Calculated densities of states near the Fermi level of crystals of space group P-6m2

Using FLEUR MaX-R8.1 at the LDA (VWN) level, we obtain the densities of states near the Fermi level of 18 crystals of space group P-6m2, listed in the table. The structures come from a prior relaxation with r2SCAN. The column for the mean atomic mass follows from each formula and needs no calculation.

```
crystal   mean atomic mass (u)  DOS within 0.2 eV of the Fermi level (states/eV per atom)
ZrHfC2                   73.43                                                      0.098
HfTaC2                   95.87                                                      0.285
Ti2W3N5                  71.73                                                      0.312
W4MoN5                   90.13                                                      0.535
Ni4SiGe                  55.91                                                      0.589
Ni4GeSn                  71.02                                                      0.628
ZrTaCu2                  99.82                                                      0.632
HfTaCu2                 121.63                                                      0.822
CaLiGa                   38.91                                                      0.847
PtRu9                   110.47                                                      0.868
TaVCo6                   73.19                                                      0.950
TaNbCo6                  78.43                                                      0.975
TaCo6W                   89.80                                                      0.983
Ru3Si2                   71.88                                                      1.020
TiTaCu2                  88.98                                                      1.023
TaCo6Mo                  78.81                                                      1.024
La2Y2Si3                 77.13                                                      1.057
Ni4PtGe                  83.75                                                      1.352
```

The mean atomic mass does not follow the density of states near the Fermi level in any clear way across these crystals. The density of states near the Fermi level spans from 0.098 states/eV per atom for ZrHfC2 to 1.352 states/eV per atom for Ni4PtGe.